Computed substitution energy, change in volume per atom and distance to the site's neighbours of point defects in crystals that contain tantalum

This table holds calculated substitution energy, change in volume per atom and distance to the site's neighbours for 15 point defects in crystals that contain tantalum. The calculations used PBE+D3(BJ) and were run in the unnamed code.

\begin{tabular}{lrrrrr}
\hline
crystal & crystal structure & defect & substitution energy (eV) & change in volume (\%) & mean distance to neighbours (Å) \\
\hline
TaSe2 & P6\_3/mmc & Bi-doped, cell of 24 atoms & 3.43 & 4.00 & 2.8149 \\
TaNbW2S8 & Cm & Sc-doped, cell of 24 atoms & -0.56 & 2.72 & 2.5175 \\
TaMoTeS3 & P3m1 & In-doped, cell of 24 atoms & 3.84 & 2.54 & 2.5999 \\
Ta3NbSeS7 & P3m1 & I-doped, cell of 48 atoms & -0.05 & 1.69 & 2.8207 \\
Ta2Mo2Te3S5 & Cm & Br-doped, cell of 24 atoms & 0.10 & 1.57 & 2.6439 \\
TaMo3Se2S6 & Pm & Br-doped, cell of 24 atoms & 0.07 & 1.48 & 2.6045 \\
TiTaMo2S8 & Pmm2 & As-doped, cell of 48 atoms & 2.00 & 0.26 & 2.7329 \\
TaMoS4 & P-6m2 & As-doped, cell of 24 atoms & 2.39 & 0.26 & 2.6387 \\
TaSnSe2S2 & Pm & P-doped, cell of 24 atoms & 1.57 & -0.40 & 2.5651 \\
TaMoSe2S2 & P-6m2 & P-doped, cell of 24 atoms & 2.13 & -0.46 & 2.4622 \\
HfTaTeSe3 & Pm & S-doped, cell of 24 atoms & -0.55 & -0.55 & 2.4934 \\
TaMo3S8 & P-6m2 & Re-doped, cell of 36 atoms & 1.50 & -0.79 & 2.3885 \\
TaMoSe4 & P-6m2 & Cl-doped, cell of 24 atoms & 0.29 & -1.34 & 2.4807 \\
TaSeS & P3m1 & P-doped, cell of 36 atoms & 1.36 & -1.75 & 2.4684 \\
HfTaSeS3 & P3m1 & Nb-doped, cell of 24 atoms & 1.75 & -2.31 & 2.4788 \\
\hline
\end{tabular}

Crystals with a larger distance to the site's neighbours mostly have a larger change in volume per atom as well. Against this trend, As-doped TiTaMo2S8 has a change in volume per atom of 0.26 %, which is smaller than the 2.72 % of Sc-doped TaNbW2S8, although its distance to the site's neighbours of 2.7329 Å is larger than the 2.5175 Å of Sc-doped TaNbW2S8. The change in volume per atom is largest for Bi-doped TaSe2 (4.00 %) and smallest for Nb-doped HfTaSeS3 (-2.31 %).